The table below holds the change in volume per atom and distance to the site's neighbours of 12 point defects in crystals that contain cadmium, obtained from rSCAN calculations performed in VASP.

```
crystal     crystal structure                      defect  change in volume (%)  mean distance to neighbours (Å)
Cd6SnSb                P4/mmm                    16.7% Pb                   4.0                           3.2777
NaCdSb                   Pnma                      25% Te                   1.7                           3.2488
Cd                        hcp                    6.25% Al                  −1.7                           2.9428
CdAg                CsCl type                      25% Li                  −1.2                           2.8888
MgCd6Te6Se                 Cm                    8.33% In                   1.3                           2.8586
Cd4Te3Se                P-43m  Bi-doped, cell of 32 atoms                   1.6                           2.8465
Mg2ZnCdS4                R-3m                    6.25% Cl                   1.1                           2.7790
CdS                 rock salt                      25% Sb                   4.1                           2.7641
ZnCdTe2                  P3m1  Se-doped, cell of 36 atoms                  −1.1                           2.6188
CdSe                 wurtzite  As-doped, cell of 36 atoms                  −0.1                           2.5966
Cd3HgTe3S                P3m1                     16.7% P                  −4.1                           2.5830
MgZn3Cd2O6               P3m1  Ag-doped, cell of 36 atoms                   1.7                           2.2391
```

With 3.2777 Å, Cd6SnSb with 16.7% Pb shows the largest distance to the site's neighbours. Ag-doped MgZn3Cd2O6 shows the smallest, with 2.2391 Å. Across these crystals, the change in volume per atom does not follow the distance to the site's neighbours in any evident way.

With similar distances to the site's neighbours of 2.5966 Å and 2.5830 Å, As-doped CdSe and Cd3HgTe3S with 16.7% P still differ markedly in change in volume per atom: −0.1 % against −4.1 %. The 3 crystals that contain zinc have a mean distance to the site's neighbours of 2.5456 Å, the others one of 2.8897 Å.